# Exercise: minimum direct gaps across crystals of space group P4/mmm that contain oxygen

In this exercise we work with 11 crystals of space group P4/mmm that contain oxygen, whose minimum direct gaps were computed at the LAK level in VASP 6.6.1. Before these calculations, all structures were relaxed with a different method, PBEsol. The mean atomic mass is not a calculated result: it follows directly from the formula.

```
crystal	minimum direct gap (eV)	mean atomic mass (u)
SrHfAl2O6	3.354	41.6
K2TaNbO6	2.604	44.8
Ba3ZrTi2O9	2.514	49.5
BaTi2PbO6	2.520	53.6
SrCaHf2O6	4.917	58.1
ZrHfSn2O6	2.335	60.3
NaLaHf2O6	4.611	61.5
ZrTi2Pb3O9	2.185	63.5
HfTi2Pb3O9	2.175	69.3
ZrSnPb2O6	3.137	72.0
Hf2SnPbO6	2.676	77.9
```

Reading down the column, SrCaHf2O6 has the largest minimum direct gap, 4.917 eV, and HfTi2Pb3O9 the smallest, 2.175 eV. Plotted against each other, mean atomic mass and minimum direct gap would show no clear trend in this table. If only the 4 crystals that contain titanium are taken, the mean minimum direct gap is 2.349 eV. Without them it is 3.376 eV.